**Density of states near the Fermi level, volume per atom and formation energy across crystals of space group Amm2**

For 12 crystals of space group Amm2, the table gives density of states near the Fermi level, volume per atom and formation energy. Everything in it was computed with PBEsol in SIESTA.

```
crystal	DOS within 0.2 eV of the Fermi level (states/eV per atom)	volume per atom (Å³)	formation energy (eV/atom)
GaIn3Sb3N	0.249	28.0	0.0540
LaHfCoAu	0.819	20.1	-0.2238
Mg4SiGe3	0.339	19.1	-0.0333
YVCoAu	0.659	18.3	-0.0249
HfTiGe2	0.457	17.1	-0.5311
Cu5AgSn2	0.255	14.6	0.0250
TiPdSi4	0.611	14.2	-0.2812
TiPtSi4	0.518	14.1	-0.3374
TiNiSi4	0.588	13.1	-0.3121
TaAl2CoNi2	0.573	12.6	-0.4401
NbAl2CoNi2	0.581	12.6	-0.4213
Ta3CN2	0.216	11.5	-1.1765
```

The largest volume per atom here belongs to GaIn3Sb3N, at 28.0 Å³. The smallest volume per atom belongs to Ta3CN2, at 11.5 Å³. As a rule, a larger volume per atom goes along with a higher formation energy in this table, though it doesn't hold for every pair. HfTiGe2 and TiNiSi4 go against it. The volume per atom of HfTiGe2 is larger than that of TiNiSi4 (17.1 Å³ and 13.1 Å³), but the formation energy of HfTiGe2 is lower: −0.5311 eV/atom compared with −0.3121 eV/atom.

Bear in mind that some of these crystals exist only on paper, and calculations like these don't show which ones can be made.